The table lists density of states near the Fermi level and work function for 11 films with (001) faces, calculated with LDA in VASP 6.6.1. Structures were relaxed beforehand with PBE.

| crystal | crystal structure | film | DOS within 0.2 eV of the Fermi level (states/eV per atom) | work function (eV) |
|---|---|---|---|---|
| CuAuSn(001) | I4/mmm | 6.5 Å | 0.33 | 4.716 |
| InAs(001) | rock salt | 17.3 Å | 0.61 | 4.827 |
| YB12(001) | Fm-3m | 7.5 Å | 0.32 | 5.417 |
| NiPdSi2(001) | P2_1/m | 17.8 Å | 0.39 | 4.827 |
| NaHg(001) | – | 8 Å, Hg at the surface | 0.44 | 3.236 |
| Te(001) | Pm-3m | 9.6 Å | 0.70 | 4.702 |
| Pd2SiGe(001) | P2_1/m | 6.3 Å | 0.60 | 4.613 |
| WMo(001) | P2_1/m | 20.7 Å | 0.63 | 4.465 |
| NbPS(001) | Immm | 12.0 Å | 0.32 | 5.386 |
| Mo(001) | bcc | 4.7 Å | 2.17 | 4.326 |
| Na3Ga2Hg(001) | – | 8 Å, Ga at the surface | 0.81 | 3.458 |

In most cases a larger work function comes with a lower density of states near the Fermi level. The comparison between Te(001) and NaHg(001) breaks the pattern. The work function is 4.702 eV for Te(001) and 3.236 eV for NaHg(001), but the density of states near the Fermi level of Te(001), 0.70 states/eV per atom, is higher than the 0.44 states/eV per atom found for NaHg(001).